This table collects calculated density, transverse speed of sound and Poisson's ratio for 6 crystals that contain nickel, obtained with PBEsol as implemented in the unnamed plane-wave code.

| crystal | density (g/cm³) | transverse speed of sound (km/s) | Poisson's ratio |
|---|---|---|---|
| ScNi2 (cubic Laves) | 6.82 | 3.23 | 0.31 |
| Nb2VNi (Ama2) | 8.32 | 3.21 | 0.31 |
| NiCu2Sn (Amm2) | 9.52 | 2.33 | 0.35 |
| AlFeNiIr (Pmmm) | 11.17 | 2.73 | 0.33 |
| Ni5GeAs (P4/mmm) | 8.86 | 2.73 | 0.35 |
| NiPt3As8 (R-3) | 9.96 | 2.93 | 0.26 |

In general, a higher Poisson's ratio goes with a lower transverse speed of sound in this table, though not in every case. This does not hold for ScNi2 and NiPt3As8. The Poisson's ratio of ScNi2 is higher (0.31 against 0.26), while its transverse speed of sound is higher (3.23 km/s against 2.93 km/s).